Table of crystals of space group P4/mmm with minimum direct gap, elastic constant C11 and longitudinal speed of sound

The following table holds minimum direct gap, elastic constant C11 and longitudinal speed of sound of 12 crystals of space group P4/mmm, as computed with r2SCAN in the unnamed plane-wave code.

| crystal | minimum direct gap (eV) | C11 (GPa) | longitudinal speed of sound (km/s) |
|---|---|---|---|
| GaPb2SbO6 | 1.5 | 314 | 5.66 |
| Sc2AlN3 | 0.5 | 467 | 10.42 |
| YScN2 | 0.4 | 377 | 8.58 |
| Sr2GaSbO6 | 2.0 | 331 | 6.99 |
| GaAlN2 | 2.9 | 580 | 9.41 |
| Cs2TaNbO6 | 1.7 | 366 | 6.87 |
| Sr3MgO4 | 3.7 | 177 | 6.18 |
| LaSc2S4I | 1.0 | 89 | 4.80 |
| Ca3MgO4 | 4.4 | 235 | 8.39 |
| HfSF2 | 2.0 | 256 | 5.80 |
| CaSn2PbO6 | 3.4 | 321 | 6.37 |
| SrCaTe2 | 2.1 | 68 | 3.92 |

Sc2AlN3 has the highest longitudinal speed of sound in the table, at 10.42 km/s, and SrCaTe2 the lowest, at 3.92 km/s. The longitudinal speed of sound and the elastic constant C11 tend to rise together here: a higher longitudinal speed of sound usually comes with a higher elastic constant C11.

Compare Ca3MgO4 with CaSn2PbO6: the longitudinal speed of sound of Ca3MgO4 is higher (8.39 km/s against 6.37 km/s), and still its elastic constant C11 is lower, at 235 GPa against 321 GPa. One more counterexample comes from Sr3MgO4 and GaPb2SbO6. For longitudinal speed of sound, we get 6.18 km/s for Sr3MgO4 and 5.66 km/s for GaPb2SbO6. For elastic constant C11, we get 177 GPa for Sr3MgO4 and 314 GPa for GaPb2SbO6. So Sr3MgO4 has the higher longitudinal speed of sound but the lower elastic constant C11. We split the table: 3 crystals contain nitrogen and average 9.47 km/s for the longitudinal speed of sound, the remaining ones 6.11 km/s.

The calculations say nothing about whether all these crystals can be made. Some exist only on paper.